This brief covers 8 films that contain thallium. The work function, density of states near the Fermi level and surface energy in the table come from my PBEsol calculations in GPAW 26.7.0.

```
crystal            crystal structure    film  work function (eV)  DOS within 0.2 eV of the Fermi level (states/eV per atom)  surface energy (J/m²)
Ga2InTl3C3(10-10)              P-62m  21.4 Å               3.780                                                      0.221                   1.05
TlAuP2(11-20)                    R3m   6.1 Å               4.739                                                      0.352                   0.29
Li2TlCd(110)                   F-43m   9.5 Å               3.978                                                      0.410                   0.72
TlCu2S2(101)                  I4/mmm   7.1 Å               5.307                                                      0.444                   0.44
TlCu2Te2(100)                 I4/mmm   7.8 Å               4.943                                                      0.518                   0.38
LiTlGe(10-10)                 P6_3mc   3.9 Å               3.905                                                      0.546                   0.77
TlNi2S2(100)                  I4/mmm   3.7 Å               4.702                                                      0.657                   0.44
BaTl2(11-20)                P6_3/mmc   5.2 Å               3.314                                                      1.214                   0.69
```

The largest work function in the table belongs to TlCu2S2(101), at 5.307 eV, and the smallest to BaTl2(11-20), at 3.314 eV. On the whole, a larger work function mostly comes with a lower surface energy here. Compare TlCu2S2(101) with TlAuP2(11-20): TlCu2S2(101) has the larger work function (5.307 eV versus 4.739 eV), but a surface energy (0.44 J/m²) that is higher than that of TlAuP2(11-20) (0.29 J/m²). I find another exception in LiTlGe(10-10) and BaTl2(11-20): LiTlGe(10-10) has the larger work function of the two (3.905 eV versus 3.314 eV) and still shows a higher surface energy (0.77 J/m² versus 0.69 J/m²).